## Table of maximum atomic spin moment and gap between filled and empty levels for point defects in crystals that contain nitrogen

This table covers 8 point defects in crystals that contain nitrogen. Its columns hold the maximum atomic spin moment and gap between filled and empty levels, which we obtain from LAK calculations in VASP. PBE supplies the relaxed structures on which these calculations rest.

```json
[
  {"crystal": "Si3Ge3N8", "crystal structure": "Imm2", "defect": "Ge vacancy (4-fold site), cell of 27 atoms", "max. spin moment of an atom (μB)": 0.075, "gap between filled and empty levels (eV)": 0.00},
  {"crystal": "Si2PbN4", "crystal structure": "I-42d", "defect": "Al-doped, cell of 28 atoms", "max. spin moment of an atom (μB)": 0.069, "gap between filled and empty levels (eV)": 0.00},
  {"crystal": "NiN2O6", "crystal structure": "Pa-3", "defect": "Ni vacancy, cell of 35 atoms", "max. spin moment of an atom (μB)": 1.474, "gap between filled and empty levels (eV)": 0.00},
  {"crystal": "Ge2SiN4", "crystal structure": "R3m", "defect": "Si vacancy (4-fold site), cell of 27 atoms", "max. spin moment of an atom (μB)": 0.727, "gap between filled and empty levels (eV)": 0.46},
  {"crystal": "Si2GeN4", "crystal structure": "P2_1/m", "defect": "H interstitial, cell of 29 atoms", "max. spin moment of an atom (μB)": 0.176, "gap between filled and empty levels (eV)": 0.58},
  {"crystal": "SiGeN2O", "crystal structure": "Cm", "defect": "25% Bi", "max. spin moment of an atom (μB)": 0.297, "gap between filled and empty levels (eV)": 0.76},
  {"crystal": "Ge3N4", "crystal structure": "I-43d", "defect": "Ge vacancy, cell of 27 atoms", "max. spin moment of an atom (μB)": 0.587, "gap between filled and empty levels (eV)": 0.95},
  {"crystal": "Si2N2O", "crystal structure": "Cmc2_1", "defect": "As-doped, cell of 30 atoms", "max. spin moment of an atom (μB)": 0.393, "gap between filled and empty levels (eV)": 1.73}
]
```

The gap between filled and empty levels does not follow the maximum atomic spin moment in any clear way across these crystals.